Below are the work function and density of states near the Fermi level of 10 films that contain tungsten. The calculations used LDA as implemented in VASP. Before the calculations, each structure was relaxed using PBE.

| crystal | crystal structure | film | work function (eV) | DOS within 0.2 eV of the Fermi level (states/eV per atom) |
|---|---|---|---|---|
| TiW2(100) | C2/m | 7.8 Å | 4.0 | 1.2 |
| WSiGe(010) | Pmmn | 4.0 Å | 4.7 | 1.2 |
| Nb3W2Mo(11-20) | P3m1 | 6.8 Å | 4.9 | 1.1 |
| NbW(010) | Cmmm | 18.2 Å | 4.9 | 0.8 |
| TiWO4(010) | Cmmm | 10.4 Å | 5.1 | 0.7 |
| WN(11-20) | WC type | 7.2 Å | 4.8 | 0.6 |
| W3MoSi8(010) | Cmmm | 11.8 Å | 4.6 | 0.5 |
| Ta2W3N5(11-20) | – | 7 Å, Ta at the surface | 4.7 | 0.5 |
| TaWO4(010) | Cmmm | 14.2 Å | 5.3 | 0.4 |
| WMoSi4(010) | Pmmn | 15.7 Å | 4.7 | 0.3 |

No clear trend links the density of states near the Fermi level to the work function across these crystals.